Crystals that contain cadmium and their volume per atom, density of states near the Fermi level and density

I ran PBEsol calculations in VASP 6.6.1 for 18 crystals that contain cadmium. The table gives their volume per atom, density of states near the Fermi level and density.

```
crystal,volume per atom (Å³),DOS within 0.2 eV of the Fermi level (states/eV per atom),density (g/cm³)
Cd3PbS4 (Cmmm),21.133,0.10,6.6
Cd4SnSe5 (R-3m),23.069,0.13,6.9
InCd2SbO2 (I4/mmm),18.425,0.14,7.4
CdAu2SnTe4 (I-42m),32.480,0.14,7.3
CdSnP2 (P3m1),25.346,0.17,4.8
Cd4Se3S (P4/mmm),21.782,0.26,6.8
CdCu2PbTeS3 (Cm),23.525,0.29,5.9
LiCd (CsCl type),17.245,0.31,5.7
Al2Cd3Pt3 (Pmm2),16.385,0.32,12.4
Mg5Cd3 (Pmm2),21.283,0.33,4.5
MnAlCdCu (P4mm),14.258,0.41,7.5
CdPtSi (half-Heusler),18.550,0.42,10.0
Ca3CdPt3Pb (R-3m),23.069,0.43,9.2
Mg2Cd (antifluorite),24.626,0.49,3.6
CdCu4S5 (R3m),18.205,0.71,4.8
ZnCdCu2O4 (Pm),12.463,0.76,6.1
Ca3Hf3Cd2C2 (P-4m2),20.627,0.86,7.3
TmCd (CsCl type),25.311,4.23,9.2
```

Knowing the volume per atom of a crystal here tells you little about its density of states near the Fermi level. The volume per atom hardly differs between CdSnP2 and TmCd (25.346 Å³ and 25.311 Å³). The density of states near the Fermi level does: 0.17 states/eV per atom for CdSnP2, 4.23 states/eV per atom for TmCd. Calculations like these do not show whether all of these crystals can be made. Some of them exist only on paper.